# The volume per atom and band gap of crystals of space group R3m that contain sulfur

In this example, GPAW 26.7.0 and PBEsol were used to calculate the volume per atom and band gap for 8 crystals of space group R3m that contain sulfur, and the results are collected in the table below.

```
crystal    volume per atom (Å³)  band gap (eV)
MgZnSeS                   22.51           1.88
ZnAlAsS                   21.11           1.15
Cs2SI3Br3                 36.46           0.78
K2SI3Br3                  33.51           0.51
Cd5Te4S                   31.89           0.27
GeSn3S4                   23.16           0.00
BiS3                      24.39           0.00
Re4As6S3                  18.47           0.00
```

A quick scan shows that the volume per atom ranges from 18.47 Å³ for Re4As6S3 up to 36.46 Å³ for Cs2SI3Br3. Within this table, knowing the volume per atom of a crystal does not help to predict its band gap in any clear way.